Table of crystals that contain beryllium: band gaps

With PW91 in FLEUR MaX-R8.1, the band gaps were calculated for 13 crystals that contain beryllium. The results are listed in the table. For the structures, an earlier relaxation with PBEsol was used. Unlike the other columns, the mean atomic mass is taken from the formula. No calculation is needed for it.

| crystal | mean atomic mass (u) | band gap (eV) |
|---|---|---|
| Be2C (antifluorite) | 10.01 | 1.23 |
| BeO (wurtzite) | 12.51 | 7.67 |
| TiBe (CsCl type) | 28.44 | 0.00 |
| BeNi (CsCl type) | 33.85 | 0.00 |
| BeCo (CsCl type) | 33.97 | 0.00 |
| ZnBeS2 (P-4m2) | 34.63 | 3.10 |
| BeSe (zinc blende) | 43.99 | 2.64 |
| Be2TeSe (P-4m2) | 56.15 | 1.85 |
| BePd (CsCl type) | 57.72 | 0.00 |
| ZnBeSe2 (R3m) | 58.08 | 2.31 |
| BeCd2SeS2 (Imm2) | 62.82 | 1.63 |
| BeTe (zinc blende) | 68.31 | 1.98 |
| BeAu (CsCl type) | 102.99 | 0.00 |

A close pair in mean atomic mass is formed by BeCo and ZnBeS2, with 33.97 u and 34.63 u. In band gap they are clearly apart: 0.00 eV and 3.10 eV. For these crystals, the band gap cannot be told from the mean atomic mass. No clear relation is found.

Band gaps calculated with PW91 are usually smaller than measured ones.